Listed below are 11 films with (001) faces that contain oxygen with their electron affinity, mean nearest-neighbour distance and surface energy, each worked out in VASP with PBEsol.

| crystal | crystal structure | film | electron affinity (eV) | mean nearest-neighbour distance (Å) | surface energy (J/m²) |
|---|---|---|---|---|---|
| SnO2(001) | Pbcn | 5.3 Å | 6.44 | 2.007 | 1.41 |
| ZnSn2O5(001) | Cmcm | 10.3 Å | 5.82 | 1.990 | 1.68 |
| CrO2(001) | P4_2/mnm | 5.8 Å | 5.60 | 1.755 | 1.42 |
| Al2Ga2SiO8(001) | C2/m | 22.3 Å | 4.86 | 1.805 | 1.76 |
| TiO2(001) | I4_1/amd | 9.6 Å | 4.80 | 1.929 | 1.19 |
| ScNbO4(001) | P2/c | 5.1 Å | 4.06 | 1.889 | 1.17 |
| SiGeN2O(001) | P2_1 | 9.6 Å | 3.85 | 1.701 | 1.59 |
| YAsO4(001) | I4_1/a | 8.4 Å | 3.71 | 1.812 | 0.84 |
| NaSbO2(001) | C2/c | 10.9 Å | 3.22 | 2.065 | 0.47 |
| Sr2PdO3(001) | Immm | 12.7 Å | 2.53 | 2.167 | 0.66 |
| CaO(001) | rock salt | 14.3 Å | 1.04 | 2.355 | 0.72 |

On the whole, crystals with a larger electron affinity also have a higher surface energy, though not every pair follows this. SnO2(001) goes against this: its electron affinity is larger than that of Al2Ga2SiO8(001) (6.44 eV against 4.86 eV), yet its surface energy is lower (1.41 J/m² against 1.76 J/m²). TiO2(001) and SiGeN2O(001) also go against the trend: TiO2(001) has the larger electron affinity (4.80 eV against 3.85 eV), yet its surface energy of 1.19 J/m² is lower than the 1.59 J/m² of SiGeN2O(001). Looking down the surface energy column, the largest value belongs to Al2Ga2SiO8(001) (1.76 J/m²) and the smallest to NaSbO2(001) (0.47 J/m²). Al2Ga2SiO8(001) and TiO2(001) have nearly the same electron affinity (4.86 eV and 4.80 eV), but their surface energy differs clearly (1.76 J/m² against 1.19 J/m²).